## Crystals of space group P4/mmm: calculated mean nearest-neighbour distance, formation energy and density

The table that follows reports the mean nearest-neighbour distance, formation energy and density of 12 crystals of space group P4/mmm, each calculated with r2SCAN in VASP 6.6.1.

```
crystal	mean nearest-neighbour distance (Å)	formation energy (eV/atom)	density (g/cm³)
BaNa2BrN	2.6755	-0.821	3.613
Al3Co	2.5204	-0.241	4.230
MgZnSeS	2.6151	-1.069	4.562
RuSi2	2.3766	-0.403	6.088
TaO2F	1.9568	-3.140	6.346
Cd3SnTe4	3.0307	-0.368	6.892
CsLaGe2O6	2.1001	-2.177	7.115
Ba4ZrHf2TiO12	2.2117	-3.649	7.277
Ba2HfNbO6	2.2286	-3.442	7.554
In4CoPd	2.6894	-0.179	8.385
Nb2Ru9Mo	2.7079	-0.110	11.461
InAu2Bi3	3.1745	0.141	12.171
```

In general, the formation energy is higher where the mean nearest-neighbour distance is larger, although the trend is not strict. An exception is BaNa2BrN: its mean nearest-neighbour distance is larger than that of Al3Co (2.6755 Å against 2.5204 Å), yet its formation energy is lower (-0.821 eV/atom against -0.241 eV/atom). The largest mean nearest-neighbour distance in the table belongs to InAu2Bi3 (3.1745 Å), and the smallest belongs to TaO2F (1.9568 Å).